**Calculated minimum direct gap and effective electron mass of crystals of three elements**

The table lists the minimum direct gap and effective electron mass of 12 crystals of three elements, calculated with PBEsol+D3(BJ) in VASP 6.6.1. The mean atomic mass is taken from the formula rather than from the calculations.

| crystal | minimum direct gap (eV) | mean atomic mass (u) | electron mass (mₑ) |
|---|---|---|---|
| LiBeP (P4/nmm) | 1.56 | 15.6 | 0.314 |
| Ge2N2O (Imm2) | 3.00 | 37.9 | 0.327 |
| AlGa2P3 (P6_3mc) | 1.62 | 43.2 | 0.325 |
| Al4As3P (Pmm2) | 1.24 | 45.5 | 0.291 |
| LiAlSe2 (R3m) | 0.89 | 48.0 | 0.179 |
| Si2PbC3 (Imm2) | 0.65 | 49.9 | 0.285 |
| Mg5TeSe4 (I-4m2) | 2.08 | 56.5 | 0.194 |
| Al4SbAs3 (P-43m) | 0.61 | 56.8 | 0.164 |
| CsCdF3 (cubic perovskite) | 4.47 | 60.5 | 0.393 |
| GaAlSb2 (Pmn2_1) | 0.47 | 85.1 | 0.147 |
| In2SeS (R3m) | 0.49 | 85.2 | 0.087 |
| Cd5TeSe4 (I-4m2) | 0.43 | 100.6 | 0.048 |

A larger minimum direct gap is, as a rule, accompanied by a larger effective electron mass. The tendency does not hold for Mg5TeSe4 and LiBeP. Although the minimum direct gap of Mg5TeSe4, 2.08 eV, is larger than that of LiBeP, 1.56 eV, its effective electron mass of 0.194 mₑ is smaller than the 0.314 mₑ of LiBeP. The effective electron mass is largest for CsCdF3 (0.393 mₑ) and smallest for Cd5TeSe4 (0.048 mₑ).